**Elastic constant C44, mean nearest-neighbour distance, shear modulus and elastic constant C12 of crystals of space group I-4: calculated values**

We calculated the elastic constant C44, mean nearest-neighbour distance, shear modulus and elastic constant C12 of 15 crystals of space group I-4 using PET-OMat-S as implemented in UPET. The table below collects the values.

| crystal | C44 (GPa) | mean nearest-neighbour distance (Å) | shear modulus (GPa) | C12 (GPa) |
|---|---|---|---|---|
| ZrSi4GeN8 | 130 | 1.7770 | 78.04 | 215.9 |
| Si4GePbN8 | 143 | 1.7802 | 110.00 | 136.9 |
| GaCuHg2S4 | 34 | 2.3850 | 24.12 | 51.5 |
| Zn2SiSnP4 | 62 | 2.3389 | 46.70 | 50.2 |
| ZnCu2GeSe4 | 38 | 2.4316 | 27.87 | 49.5 |
| ZnCu2SiSe4 | 41 | 2.3788 | 29.24 | 49.2 |
| ZnAg2SiSe4 | 23 | 2.4307 | 17.45 | 44.7 |
| Hg2GeSnAs4 | 29 | 2.5698 | 21.86 | 42.1 |
| Li4VO4 | 30 | 1.8564 | 20.52 | 40.0 |
| AlGaCu2Te4 | 31 | 2.6136 | 22.67 | 39.2 |
| ZnAgAuGeTe4 | 22 | 2.7024 | 16.16 | 37.9 |
| Cd2GePbAs4 | 27 | 2.5734 | 19.48 | 36.5 |
| ZnAg2SiTe4 | 22 | 2.6433 | 15.83 | 35.1 |
| Zn2CdHgTe4 | 24 | 2.7308 | 17.25 | 31.3 |
| Ga2HgTe4 | 21 | 2.7052 | 15.33 | 16.6 |

The shear modulus and the elastic constant C12 tended to go up together in this table. Not every pair followed this tendency. AlGaCu2Te4 had the higher shear modulus (22.67 GPa against 17.45 GPa for ZnAg2SiSe4), yet its elastic constant C12 was lower: 39.2 GPa against 44.7 GPa. Averaged over the 6 crystals that contain silicon, the elastic constant C12 came to 88.7 GPa. For the others it was 38.3 GPa. The elastic constant C12 ranged from 16.6 GPa for Ga2HgTe4 to 215.9 GPa for ZrSi4GeN8.